The table below gives the calculated band gap and mean nearest-neighbour distance of 8 crystals of space group C2/m that contain sulfur, obtained with r2SCAN in VASP 6.6.1.

| crystal | band gap (eV) | mean nearest-neighbour distance (Å) |
|---|---|---|
| Ti4FeS8 | 0.000 | 2.35 |
| SrAg2SnS4 | 0.000 | 2.67 |
| Sn6Te2Se3S | 0.000 | 2.99 |
| SnPb3S4 | 0.351 | 2.94 |
| KAu3S2 | 1.513 | 2.47 |
| CdBiS2I | 1.897 | 2.68 |
| CdBiS2Br | 2.145 | 2.65 |
| Mg3CdS4 | 2.398 | 2.61 |

We see no obvious link between mean nearest-neighbour distance and band gap in this set. At the top end, Sn6Te2Se3S reaches a mean nearest-neighbour distance of 2.99 Å, and at the bottom end Ti4FeS8 has 2.35 Å. The mean nearest-neighbour distance hardly separates SrAg2SnS4 (2.67 Å) from CdBiS2I (2.68 Å), yet their band gaps are 0.000 eV and 1.897 eV.